**A table of electron affinity, ionisation energy and band gap for films with (11-20) faces**

Here we look at 8 films with (11-20) faces. For each of them the table gives the electron affinity, ionisation energy and band gap, calculated with PBE in VASP 6.6.1. The crystal structures were relaxed beforehand with PBEsol, a different method from the one used for these values.

```
crystal          crystal structure              film  electron affinity (eV)  ionisation energy (eV)  band gap (eV)
AlInSbAs(11-20)                R3m             6.5 Å                     4.7                     4.9           0.23
GaAlAs2(11-20)                 R3m            10.0 Å                     4.4                     5.1           0.75
MgGeN2(11-20)                 P3m1             9.6 Å                     4.0                     4.8           0.80
Ge(11-20)                 P6_3/mmc  12.0 Å, H-capped                     3.5                     4.4           0.88
GaInSb2(11-20)                P3m1             8.9 Å                     3.8                     4.7           0.93
Si2GeSn(11-20)                 R3m   8.1 Å, H-capped                     3.5                     4.6           1.10
Pb2SeS(11-20)                 R-3m             8.5 Å                     3.4                     4.6           1.18
ZnTe(11-20)               wurtzite             8.6 Å                     3.2                     5.3           2.16
```

The band gap of ZnTe(11-20), 2.16 eV, is the largest in the table, while that of AlInSbAs(11-20), 0.23 eV, is the smallest. Crystals with a larger electron affinity tend to have a smaller band gap. The tendency is not without exceptions. Compare GaInSb2(11-20) with Ge(11-20): the electron affinity of GaInSb2(11-20), 3.8 eV, is larger than the 3.5 eV of Ge(11-20), and yet the band gap of GaInSb2(11-20), 0.93 eV, is larger than that of Ge(11-20), 0.88 eV.